Below are the band gaps of 6 crystals that contain iodine. The values are results of PBE calculations carried out with PySCF. Structural relaxation had been carried out beforehand with PBE+D3(BJ). The mean atomic mass is not a result of the calculations. It follows directly from the chemical formula.

| crystal | mean atomic mass (u) | band gap (eV) |
|---|---|---|
| RhAsI (P3m1) | 101.6 | 0.0 |
| NbBiI8 (C2/m) | 131.7 | 0.2 |
| ZrI4 (P2/c) | 119.8 | 1.7 |
| ZrHfI8 (P2) | 128.5 | 1.8 |
| HfI4 (P2/c) | 137.2 | 2.0 |
| CaPb3I8 (P-3m1) | 139.7 | 2.6 |

With 2.6 eV, CaPb3I8 has the largest band gap in the table, while RhAsI has the smallest, 0.0 eV. There is a tendency for the mean atomic mass to be higher in crystals whose band gap is larger. ZrI4 has a larger band gap than NbBiI8 (1.7 eV against 0.2 eV), but its mean atomic mass is lower (119.8 u against 131.7 u).